## Calculated lattice parameter a and density of crystals with the antifluorite structure

Below are 12 crystals with the antifluorite structure. Their lattice parameter a and density were calculated with PBE. The program was VASP. The mean atomic mass is not a result of the calculations. It follows from the formula.

| crystal | a (Å) | density (g/cm³) | mean atomic mass (u) |
|---|---|---|---|
| Zr2Ta | 6.604 | 8.4 | 121 |
| Sn2C | 6.342 | 6.5 | 83 |
| Ge2Sn | 6.794 | 5.6 | 88 |
| Ba2C | 7.116 | 5.3 | 96 |
| Cr2Cd | 6.497 | 5.2 | 72 |
| Cu2Cl | 5.934 | 5.2 | 54 |
| Ba2Nb | 8.123 | 4.6 | 123 |
| Sc2Mo | 6.494 | 4.5 | 62 |
| Sr2C | 6.756 | 4.0 | 62 |
| Mg2C | 5.455 | 2.5 | 20 |
| Ca2C | 6.292 | 2.5 | 31 |
| Li2F | 5.358 | 1.4 | 11 |

As a rule, a larger lattice parameter a goes with a higher mean atomic mass in this table. The tendency does not hold for Sr2C and Sn2C. The lattice parameter a of Sr2C is 6.756 Å, that of Sn2C is 6.342 Å. The mean atomic mass of Sr2C is 62 u, that of Sn2C is 83 u, so it is lower for Sr2C. Zr2Ta (6.604 Å) and Cr2Cd (6.497 Å) are close in lattice parameter a. In mean atomic mass they are far apart, at 121 u and 72 u. The lattice parameter a ranges from 5.358 Å for Li2F to 8.123 Å for Ba2Nb. The lattice parameter a rises steadily in the series Mg2C 5.455 Å, Ca2C 6.292 Å, Sr2C 6.756 Å, Ba2C 7.116 Å. Here one element is replaced by heavier members of its group.

Volumes from PBE are usually a little too large. The densities are therefore slightly too low.